# Comparison of density and volume per atom across crystals of three elements

This page collects the density and volume per atom of 9 crystals of three elements, as calculated with PET-OMAD-S in UPET.

```json
[
  {"crystal": "Pb2TeS", "structure": "P-4m2", "density (g/cm³)": 5.99, "volume per atom (Å³)": 39.8},
  {"crystal": "Rb2PdC2", "structure": "P-3m1", "density (g/cm³)": 3.88, "volume per atom (Å³)": 25.8},
  {"crystal": "Rb3KF4", "structure": "Pm-3m", "density (g/cm³)": 3.61, "volume per atom (Å³)": 21.4},
  {"crystal": "Ga2AsP", "structure": "Ima2", "density (g/cm³)": 4.77, "volume per atom (Å³)": 21.4},
  {"crystal": "HfSiTe", "structure": "P4/nmm", "density (g/cm³)": 8.69, "volume per atom (Å³)": 21.3},
  {"crystal": "Zr2TiC3", "structure": "Immm", "density (g/cm³)": 6.23, "volume per atom (Å³)": 11.8},
  {"crystal": "TaSi2C3", "structure": "P3m1", "density (g/cm³)": 6.52, "volume per atom (Å³)": 11.6},
  {"crystal": "VWO4", "structure": "Cmmm", "density (g/cm³)": 8.05, "volume per atom (Å³)": 10.3},
  {"crystal": "ZrW5N6", "structure": "P-31m", "density (g/cm³)": 14.75, "volume per atom (Å³)": 10.3}
]
```

A higher density tends to go with a smaller volume per atom, although not in every case. One exception is Pb2TeS against Rb3KF4: Pb2TeS has the higher density (5.99 g/cm³ against 3.61 g/cm³), yet its volume per atom is larger, at 39.8 Å³ compared with 21.4 Å³.

The higher density of Pb2TeS comes from the mass of its atoms. They average 144 u, compared with 46 u in Rb3KF4, which more than makes up for the larger volume per atom of Pb2TeS. Likewise, HfSiTe and TaSi2C3 do not follow the trend. The density of HfSiTe is higher, at 8.69 g/cm³ against 6.52 g/cm³ for TaSi2C3, yet the volume per atom of HfSiTe, 21.3 Å³, is larger than that of TaSi2C3, 11.6 Å³. Density is mean atomic mass over volume per atom, so the heavier atoms of HfSiTe (111 u, compared with 46 u for TaSi2C3) outweigh its larger volume per atom and make it the denser crystal.